Density, minimum direct gap and effective hole mass of crystals that contain germanium

I ran PBEsol calculations in VASP for 8 crystals that contain germanium. The table gives the resulting density, minimum direct gap and effective hole mass for each of them.

| crystal | density (g/cm³) | minimum direct gap (eV) | hole mass (mₑ) |
|---|---|---|---|
| Si6Ge (R3m) | 2.8 | 1.252 | 0.21 |
| MgBe3Ge4P8 (C2) | 3.3 | 0.991 | 0.30 |
| MgGePN (P3m1) | 3.5 | 1.832 | 0.32 |
| Ge2OF2 (P4_2/nmc) | 4.4 | 2.717 | 0.86 |
| SiGeSnS6 (P2) | 2.5 | 1.078 | 1.25 |
| Zr2GeSnO8 (Pmm2) | 6.3 | 0.957 | 1.26 |
| SiGeSn2O8 (Imm2) | 6.2 | 1.642 | 1.36 |
| MgCdGePbO6 (R3) | 7.3 | 0.655 | 1.84 |

The effective hole mass ranges from 0.21 mₑ for Si6Ge up to 1.84 mₑ for MgCdGePbO6. On the whole, effective hole mass rises with density in this table, though not in every case. There are exceptions, such as MgBe3Ge4P8 and SiGeSnS6: MgBe3Ge4P8 has the higher density (3.3 g/cm³ against 2.5 g/cm³), yet its effective hole mass is smaller (0.30 mₑ against 1.25 mₑ). The 4 crystals that contain oxygen have a mean effective hole mass of 1.33 mₑ. For the others the mean is 0.52 mₑ. Calculations of this kind do not tell us whether all of these crystals can be made, and some of them exist only on paper.